**Crystals that contain sodium compared by elastic constant C12 and effective hole mass**

Here are 10 crystals that contain sodium. Their elastic constant C12 and effective hole mass were calculated with PBE in GPAW.

| crystal | structure | C12 (GPa) | hole mass (mₑ) |
|---|---|---|---|
| Na4I3Cl | Pm-3m | 9 | 0.883 |
| Na3AsSe4 | P-42_1c | 12 | 0.808 |
| Na3BrCl2 | P-6m2 | 15 | 1.152 |
| Na3Li3P2 | P3m1 | 41 | 0.483 |
| NaBr | CsCl type | 1 | 1.043 |
| NaScTeS | R3m | 24 | 0.339 |
| Na3Li3As2 | P3m1 | 33 | 0.294 |
| NaAgCl2 | P4/mmm | 28 | 0.732 |
| NaCaIn3P4 | P-43m | 35 | 0.211 |
| NaLiSe | half-Heusler | 16 | 0.709 |

Crystals with a higher elastic constant C12 mostly have a smaller effective hole mass. An exception: Na3BrCl2 has a higher elastic constant C12 than Na4I3Cl (15 GPa, 9 GPa), and still its effective hole mass is larger (1.152 mₑ, 0.883 mₑ). Another exception is Na3Li3P2 against Na3Li3As2. The elastic constant C12 of Na3Li3P2 is higher, 41 GPa against 33 GPa, but its effective hole mass of 0.483 mₑ is larger than the 0.294 mₑ of Na3Li3As2. Na3Li3P2 has the highest elastic constant C12 (41 GPa), NaBr the lowest (1 GPa).